Calculated band gaps of crystals that contain oxygen

This table gives the band gaps for 10 crystals that contain oxygen. The values come from calculations with LDA, done in GPAW 26.7.0. Before these calculations, the structures were relaxed with r2SCAN. The mean atomic mass follows directly from the formula. No calculation is needed for it.

```
crystal	band gap (eV)	mean atomic mass (u)
Y2O3 (Pbcn)	4.1	45.2
Ba3CaZr4O12 (P-42m)	3.3	50.4
ZrSi2GeO8 (P-1)	2.5	29.0
Ta2O5 (Cmmm)	2.1	63.1
TiGeO4 (Pmmm)	1.3	30.7
MgSnO3 (P4mm)	1.2	38.2
TiSi2SnO8 (Pmmm)	1.2	29.2
MgAg2C2O6 (R-3)	1.2	32.7
Ti2SiGeO8 (Immm)	1.1	27.0
LiVPO5 (Pnma)	0.0	21.1
```

The band gap of Y2O3 is 4.1 eV, the largest in the table. The band gap of LiVPO5 is 0.0 eV, the smallest. Crystals with a larger band gap mostly have a higher mean atomic mass as well. There are exceptions. ZrSi2GeO8 and MgSnO3 go against this tendency. The band gap of ZrSi2GeO8 is larger, 2.5 eV against 1.2 eV. Yet its mean atomic mass is lower, 29.0 u against 38.2 u.